# Survey of change in volume per atom and distance to the site's neighbours across point defects in crystals that contain lutetium

Listed below are 10 point defects in crystals that contain lutetium together with their change in volume per atom and distance to the site's neighbours, each obtained from a MACE-MPA-0 calculation in MACE 0.3.16.

| crystal | crystal structure | defect | change in volume (%) | mean distance to neighbours (Å) |
|---|---|---|---|---|
| Lu4Sb3P | Pm-3m | Zr-doped, cell of 32 atoms | -1.00 | 2.9439 |
| LuYSe2F2 | R-3m | Ca-doped, cell of 24 atoms | 1.27 | 2.9148 |
| LuInAu2 | Heusler | 12.5% Al | -0.88 | 2.8124 |
| LuPO4 | I4_1/amd | Sr-doped, cell of 36 atoms | 4.89 | 2.4545 |
| LuScB2O6 | R-3 | Ca-doped, cell of 40 atoms | 2.17 | 2.3661 |
| LuAl3O6 | R3 | Hg-doped, cell of 40 atoms | 0.52 | 2.3430 |
| LuN | I4/mmm | 25% Hf, −0.8% biaxial strain in the (001) plane | -2.09 | 2.3038 |
| LuGaO3 | P6_3cm | Ti-doped, cell of 30 atoms | -2.21 | 2.1352 |
| Lu2TaNbO8 | P2 | N-doped, cell of 24 atoms | 2.92 | 1.9663 |
| LuBO3 | R-3c | 16.7% Zn | 4.34 | 1.8473 |

In this table the distance to the site's neighbours and the change in volume per atom vary without any obvious connection to one another.